CP2K 2026.2 calculations at the PBE+D3(BJ) level were carried out for 13 crystals of three elements, and the resulting band gap and formation energy are tabulated below.

| crystal | band gap (eV) | formation energy (eV/atom) |
|---|---|---|
| AgAu2Sn (P-6m2) | 0.00 | 0.0592 |
| Ge2N2O (Imm2) | 2.57 | −0.4546 |
| K5CuSb2 (R-3m) | 0.93 | −0.3546 |
| Cd2BiCl (R3m) | 0.00 | −0.2178 |
| Sr4BiSb (Cmmm) | 0.00 | −0.8318 |
| CuAg5Sb2 (Pm) | 0.00 | 0.0762 |
| In3AsP2 (C222_1) | 0.21 | −0.1916 |
| LiHO (R3m) | 4.94 | −1.5650 |
| GeSbSe (Pnna) | 0.83 | −0.0957 |
| Zn5CdS6 (Amm2) | 1.34 | −0.5320 |
| K3LiI4 (Pm-3m) | 3.48 | −1.6673 |
| In3SbAs2 (Imm2) | 0.00 | −0.1296 |
| InBiS3 (Cm) | 0.94 | −0.4599 |

Where the formation energy is higher, the band gap is, as a rule, smaller. Against this trend, the band gap of K5CuSb2 (0.93 eV) is larger than that of Sr4BiSb (0.00 eV), even though the formation energy of K5CuSb2 (−0.3546 eV/atom) is higher than that of Sr4BiSb (−0.8318 eV/atom).